# Computed work function and density of states near the Fermi level of films that contain tantalum

Here you find 19 films that contain tantalum. For each of them, the work function and density of states near the Fermi level were calculated with rev-vdW-DF2 in CP2K, and the table shows the results. Before these calculations, the structures had been relaxed with another method, PBE.

| crystal | crystal structure | film | work function (eV) | DOS within 0.2 eV of the Fermi level (states/eV per atom) |
|---|---|---|---|---|
| TiTa(110) | CsCl type | 6.9 Å | 4.9 | 1.65 |
| TaWMo(11-20) | P3m1 | 4.5 Å | 4.8 | 1.21 |
| TaNbAsP(010) | Imm2 | 5.2 Å | 4.7 | 0.97 |
| ZrTaNb2Tc4(110) | – | 9 Å, Zr at the surface | 4.6 | 0.95 |
| TiTaNb2Tc4(110) | – | 9 Å, Ti at the surface | 4.7 | 0.86 |
| TaNbTc2(110) | – | 9 Å, Ta at the surface | 4.9 | 0.81 |
| TiTaSi2(11-20) | R-3m | 7.2 Å | 4.8 | 0.80 |
| Ta2Se(100) | P4/nmm | 5.0 Å | 4.0 | 0.69 |
| TiTaMo2Si4(100) | – | 8 Å, Ta at the surface | 4.7 | 0.60 |
| Ta2NbSi6(001) | C222 | 19.8 Å | 4.6 | 0.58 |
| TaNb2N3(010) | Amm2 | 7.4 Å | 4.5 | 0.55 |
| TaNbN2(100) | Imm2 | 7.4 Å | 4.5 | 0.52 |
| Ta2NbV2C5(010) | Immm | 4.4 Å | 3.9 | 0.47 |
| TaW2N3(11-20) | P-6m2 | 5.8 Å | 4.8 | 0.47 |
| TaNbAl6(010) | C2/m | 9.6 Å | 4.7 | 0.45 |
| TaMoN2(10-10) | P-3m1 | 10.0 Å | 4.5 | 0.41 |
| HfTaC2(11-20) | R-3m | 9.7 Å | 4.1 | 0.38 |
| ZrTa2C3(010) | Pmmn | 4.6 Å | 3.5 | 0.36 |
| TaSiC2(11-20) | R3m | 8.0 Å | 4.4 | 0.24 |

In most cases, the crystals whose density of states near the Fermi level is higher are also those whose work function is larger. Ta2Se(100) and TaNbAl6(010) go against this tendency. The density of states near the Fermi level is 0.69 states/eV per atom for Ta2Se(100) and 0.45 states/eV per atom for TaNbAl6(010), so it is higher for Ta2Se(100), but the work function of Ta2Se(100) is smaller: 4.0 eV compared with 4.7 eV.

Of all crystals in the table, TiTa(110) has the highest density of states near the Fermi level (1.65 states/eV per atom), and TaSiC2(11-20) has the lowest density of states near the Fermi level (0.24 states/eV per atom). Averaged over the 4 crystals that contain carbon, the density of states near the Fermi level comes to 0.36 states/eV per atom. The other crystals average 0.77 states/eV per atom.